# Crystals that contain platinum: volume per atom and density

Using SevenNet 0.13.0 and SevenNet-l3i5, the volume per atom and density were calculated for 9 crystals that contain platinum. The results are tabulated below. The mean atomic mass requires no calculation beyond the chemical formula of each crystal.

| crystal | structure | mean atomic mass (u) | volume per atom (Å³) | density (g/cm³) |
|---|---|---|---|---|
| Co3PtSi8 | Cmmm | 49.7 | 13.5 | 6.11 |
| CoPd2PtSi4 | Pm | 72.4 | 14.3 | 8.41 |
| PdPt3Si3Ge | Pm | 106.1 | 15.7 | 11.19 |
| AlPt | P2_13 | 111.0 | 14.9 | 12.40 |
| Pt4Bi7Sb | R3 | 197.1 | 26.2 | 12.51 |
| CoNiPtRu | Pmmm | 103.4 | 12.8 | 13.43 |
| Fe2Pd3Pt3 | Fmm2 | 127.0 | 14.7 | 14.37 |
| AlPt3 | Cu3Au type | 153.1 | 15.1 | 16.83 |
| FePt5 | P-3m1 | 171.9 | 14.8 | 19.23 |

Crystals with a larger volume per atom tend to have a higher mean atomic mass as well, although the trend is not without exceptions. One departure concerns PdPt3Si3Ge and FePt5. The volume per atom is 15.7 Å³ for PdPt3Si3Ge and 14.8 Å³ for FePt5, while the mean atomic mass is 106.1 u and 171.9 u respectively, so the mean atomic mass of PdPt3Si3Ge is lower despite the larger volume per atom.